In a series of VASP 6.6.1 calculations with r2SCAN, the mean nearest-neighbour distance, shear modulus and elastic constant C44 were determined for 8 crystals that contain lithium, and the table summarizes the outcome. No calculation was needed for the mean atomic mass, which is obtained directly from the chemical formula.

```
crystal,mean atomic mass (u),mean nearest-neighbour distance (Å),shear modulus (GPa),C44 (GPa)
LiF (rock salt),12.97,1.9942,68.8,80.4
LiH (rock salt),3.97,2.0037,47.4,54.6
LiCl (rock salt),21.20,2.5456,24.1,26.3
Li3Ge (Fm-3m),23.36,2.6902,25.0,45.8
Li6BiAs (P4/mmm),40.69,2.7523,28.6,49.2
Li3Sb (Fm-3m),35.65,2.8308,28.0,50.5
Li3Pb (Fm-3m),57.00,2.8982,18.1,33.4
Li3Bi (Fm-3m),57.45,2.9102,23.5,43.3
```

- The shear modulus of LiF, 68.8 GPa, is the highest in the set, whereas that of Li3Pb, 18.1 GPa, is the lowest.
- The shear modulus and the elastic constant C44 broadly rise together: crystals whose shear modulus is higher usually also have a higher elastic constant C44.
- Not all crystals follow the trend, as LiCl and Li3Pb show. The shear modulus is higher for LiCl (24.1 GPa versus 18.1 GPa), but the elastic constant C44 of LiCl, 26.3 GPa, is lower than that of Li3Pb, 33.4 GPa.